These 9 crystals of space group P-42m that contain nitrogen are listed with their lattice parameter a and density, which we calculated with PET-OMAD-S in UPET.

```
crystal     a (Å)  density (g/cm³)
AlGaIn2N4   4.684              6.1
AlGa6InN8   4.547              5.9
Sc2Ga5InN8  4.634              5.5
Al2GaInN4   4.563              5.2
YAl2InN4    4.696              4.9
ScAlGa2N4   4.573              4.7
ScAl2GaN4   4.514              4.0
Sc6AlInN8   4.805              3.9
Al6GaBN8    4.308              3.7
```

Sc6AlInN8 has the largest lattice parameter a in the table, 4.805 Å, while Al6GaBN8 has the smallest, 4.308 Å. Sorting by lattice parameter a does not put the density in any recognisable order. For the 6 crystals that contain indium, the mean lattice parameter a comes to 4.655 Å. The others average 4.465 Å.